# Density and mean nearest-neighbour distance for a set of crystals that contain nitrogen

Here are calculated values for 17 crystals that contain nitrogen, covering density and mean nearest-neighbour distance, obtained with r2SCAN using VASP 6.6.1. The mean atomic mass given in the table is derived from the formula alone.

| crystal | mean atomic mass (u) | density (g/cm³) | mean nearest-neighbour distance (Å) |
|---|---|---|---|
| ZrHfN2 (R-3m) | 74 | 10.48 | 2.2542 |
| Zr2Hf2TiN5 (Immm) | 66 | 9.57 | 2.2332 |
| Ga5As2P2N (R3m) | 57 | 4.91 | 2.2622 |
| La2Y2N3F3 (Pm) | 55 | 5.70 | 2.3479 |
| Ti2Mo2CN (I-4m2) | 52 | 6.86 | 2.0228 |
| TiNb4N5 (C2/m) | 49 | 7.72 | 2.1525 |
| AlGa2InP3N (Cm) | 49 | 4.28 | 2.1662 |
| Sc5In3N8 (P3m1) | 43 | 5.06 | 2.1580 |
| ZrVN2 (P4/mmm) | 43 | 6.46 | 2.2178 |
| ZnGeN2 (Pna2_1) | 42 | 6.05 | 1.9001 |
| LaSc3N4 (P-43m) | 41 | 4.23 | 2.1678 |
| HfTi6N7 (C2/m) | 40 | 6.78 | 2.1086 |
| YAl4Ga3N8 (Cm) | 32 | 4.61 | 1.9180 |
| Ti2VN3 (I4/mmm) | 31 | 5.64 | 2.0612 |
| ScAl2GaN4 (Cm) | 28 | 4.00 | 1.9194 |
| MgSi2GeN4 (I-4) | 26 | 3.81 | 1.8677 |
| NaCN (Pmmn) | 16 | 1.74 | 1.6057 |

The mean nearest-neighbour distance is largest for La2Y2N3F3, at 2.3479 Å, and smallest for NaCN, at 1.6057 Å. On the whole, a higher mean atomic mass goes along with a larger mean nearest-neighbour distance in this set. The trend breaks for Ti2Mo2CN relative to LaSc3N4, where a higher mean atomic mass (52 u rather than 41 u) comes with a mean nearest-neighbour distance that is smaller, namely 2.0228 Å rather than 2.1678 Å.